Below are 8 single layers with their effective electron mass and effective hole mass. The values come from LDA calculations run in FLEUR. Relaxation of the structures was done earlier, using PBEsol.

| crystal | electron mass (mₑ) | hole mass (mₑ) |
|---|---|---|
| GeSnBi4S8 | 0.15 | 0.72 |
| GeSnBi4Te8 | 0.10 | 0.56 |
| GeSnBi4Se8 | 0.11 | 0.46 |
| ZrSn2S6 | 0.60 | 0.32 |
| GeS | 0.17 | 0.18 |
| GeSe | 0.21 | 0.12 |
| As | 0.38 | 0.07 |
| SnTe | 0.07 | 0.05 |

Between the effective hole mass and the effective electron mass, this table shows no clear connection.